For 11 crystals of space group I-42d, the table gives the band gaps, as calculated with HSE06@PBE in GPAW 26.7.0. The geometries used here come from a relaxation with PBEsol. The mean atomic mass is not a calculated result. It follows from the formula.

| crystal | band gap (eV) | mean atomic mass (u) |
|---|---|---|
| SiSe2 | 3.16 | 62 |
| CaGeN2 | 4.06 | 35 |
| MgHfN2 | 3.70 | 58 |
| Ge2SnN4 | 2.38 | 46 |
| LiBO2 | 9.19 | 12 |
| ZnSnP2 | 1.67 | 62 |
| SiTe2 | 1.34 | 94 |
| GaAlAs2 | 2.00 | 62 |
| SiO2 | 7.63 | 20 |
| SiS2 | 3.97 | 31 |
| MgGeAs2 | 1.41 | 62 |

In most cases, the crystal with the higher mean atomic mass has the smaller band gap. This does not hold for SiSe2 and Ge2SnN4. The mean atomic mass of SiSe2, 62 u, exceeds the 46 u of Ge2SnN4, but the band gap of SiSe2 is larger: 3.16 eV against 2.38 eV. The largest band gap belongs to LiBO2, at 9.19 eV. The smallest belongs to SiTe2, at 1.34 eV.